The bulk modulus, Young's modulus, elastic constant C13 and minimum optical phonon frequency of crystals that contain indium

Using UPET with PET-OMat-S, the bulk modulus, Young's modulus, elastic constant C13 and minimum optical phonon frequency were calculated for 8 crystals that contain indium, and the table below gives the values.

```
crystal,bulk modulus (GPa),Young's modulus (GPa),C13 (GPa),min. optical phonon at Γ (cm⁻¹)
GaInN2 (P-4m2),140.3,193.5,110,145.86
ScInN2 (P-6m2),146.7,163.7,96,134.15
InCu2Sb (P-6m2),81.3,80.9,62,107.69
Y3In2N5 (R-3m),152.1,234.5,77,69.43
Ta4AlInC2 (P-6m2),178.1,266.5,122,55.39
Al3GaInP5 (R3m),75.5,109.7,38,51.02
AlGa3InP5 (R3m),72.6,108.9,36,46.94
In8Sb3As4N (P3m1),43.4,35.6,27,19.24
```

Among these crystals, the highest minimum optical phonon frequency belongs to GaInN2 (145.86 cm⁻¹) and the lowest minimum optical phonon frequency to In8Sb3As4N (19.24 cm⁻¹). Where the minimum optical phonon frequency is higher, the elastic constant C13 is mostly higher too. Against this trend, ScInN2 has a higher minimum optical phonon frequency than Ta4AlInC2 (134.15 cm⁻¹ and 55.39 cm⁻¹), but an elastic constant C13 that is lower, 96 GPa as opposed to 122 GPa. The 3 crystals that contain aluminium have a mean minimum optical phonon frequency of 51.12 cm⁻¹, the others one of 95.27 cm⁻¹.